### Computed mean nearest-neighbour distance and band gap of crystals of the CdI2 type that contain iodine

Below are the mean nearest-neighbour distance and band gap of 9 crystals of the CdI2 type that contain iodine, all calculated with rev-vdW-DF2 in VASP 6.6.1.

| crystal | mean nearest-neighbour distance (Å) | band gap (eV) |
|---|---|---|
| MgI2 | 2.929 | 3.408 |
| NiI2 | 2.721 | 0.000 |
| ZnI2 | 2.855 | 1.770 |
| FeI2 | 2.803 | 0.000 |
| GeI2 | 3.018 | 1.895 |
| CdI2 | 3.011 | 2.176 |
| CoI2 | 2.652 | 0.000 |
| PbI2 | 3.250 | 2.123 |
| MnI2 | 2.890 | 0.851 |

Crystals with a larger mean nearest-neighbour distance mostly have a larger band gap as well, though not in every case. GeI2 and MgI2 go the other way. The mean nearest-neighbour distance is 3.018 Å for GeI2 and 2.929 Å for MgI2, so larger for GeI2, but the band gap of GeI2 is smaller, 1.895 eV against 3.408 eV.